**Crystals of three elements and their calculated minimum direct gap and volume per atom**

For 8 crystals of three elements, the minimum direct gap and volume per atom were obtained from PBE calculations carried out in SIESTA 5.4.2, and the results are compiled below. Unlike the other quantities, the mean atomic mass is fixed by the chemical formula and requires no calculation.

```
crystal   structure  minimum direct gap (eV)  mean atomic mass (u)  volume per atom (Å³)
Y2SO2         P-3m1                     3.43                    48                 16.63
Li2Ge2O5       Ccc2                     3.08                    27                 13.23
Ca3H2I4      I4/mmm                     2.79                    70                 39.89
ZrTiO4         P2/c                     2.76                    34                 13.17
MgZn3O4       Pm-3m                     2.29                    36                 10.02
B2PN            R3m                     1.36                    17                  8.93
CaZn2N2       P-3m1                     0.77                    40                 12.59
LaGa2N3       P-3m1                     0.24                    53                 12.71
```

With 39.89 Å³, the volume per atom of Ca3H2I4 is the largest in the set. The smallest volume per atom, 8.93 Å³, is calculated for B2PN. A broad positive correlation between minimum direct gap and volume per atom is observed, with a larger minimum direct gap mostly going together with a larger volume per atom. One counterexample is found in MgZn3O4, whose minimum direct gap is larger than that of LaGa2N3 (2.29 eV against 0.24 eV) while its volume per atom is smaller (10.02 Å³ against 12.71 Å³). A close match in minimum direct gap between Ca3H2I4 (2.79 eV) and ZrTiO4 (2.76 eV) is not reflected in the volume per atom, which amounts to 39.89 Å³ and 13.17 Å³, respectively.